# Computed density, mean nearest-neighbour distance and formation energy for crystals that contain tin

We calculated the density, mean nearest-neighbour distance and formation energy of 10 crystals that contain tin with PET-OMat-S as implemented in UPET 0.3.1, and the table that follows reports the values obtained.

\begin{tabular}{lrrr}
\hline
crystal & density (g/cm³) & mean nearest-neighbour distance (Å) & formation energy (eV/atom) \\
\hline
ZnAl2SnN4 (Pm) & 4.99 & 1.9352 & -0.6636 \\
SrAlSnH (P3m1) & 4.31 & 2.2051 & -0.4473 \\
AuPtSn2 (P-3m1) & 11.78 & 2.7695 & -0.3776 \\
Ni3Au2Sn2 (Cm) & 11.34 & 2.5492 & -0.1020 \\
Cu5Au3Sn8 (Pm) & 9.15 & 2.6527 & -0.0972 \\
AlCu2Sn3 (Fmm2) & 7.14 & 2.7633 & 0.0402 \\
Si5Ge2Sn (Amm2) & 3.67 & 2.4234 & 0.0800 \\
NbSn2B (R3m) & 7.29 & 2.5227 & 0.2101 \\
Ru4GeSn (P-6) & 10.44 & 2.5116 & 0.2431 \\
Hf2Fe4SnC (P4/mmm) & 11.24 & 2.5400 & 0.3711 \\
\hline
\end{tabular}

The density and the mean nearest-neighbour distance broadly rise together: crystals whose density is higher usually also have a larger mean nearest-neighbour distance. One pair that departs from this trend is Ru4GeSn and AlCu2Sn3. Although the density of Ru4GeSn is higher (10.44 g/cm³ compared with 7.14 g/cm³), its mean nearest-neighbour distance of 2.5116 Å is smaller than the 2.7633 Å found for AlCu2Sn3. Another exception is found when ZnAl2SnN4 is compared with Si5Ge2Sn. With 4.99 g/cm³ against 3.67 g/cm³, ZnAl2SnN4 has the higher density of the two, yet its mean nearest-neighbour distance is smaller, namely 1.9352 Å as opposed to 2.4234 Å for Si5Ge2Sn. Splitting the table into the 3 crystals that contain aluminium and the rest, we obtain mean density values of 5.48 g/cm³ and 9.27 g/cm³, respectively.

Whether every one of these crystals can be made is not something these calculations reveal, and some of them exist only on paper.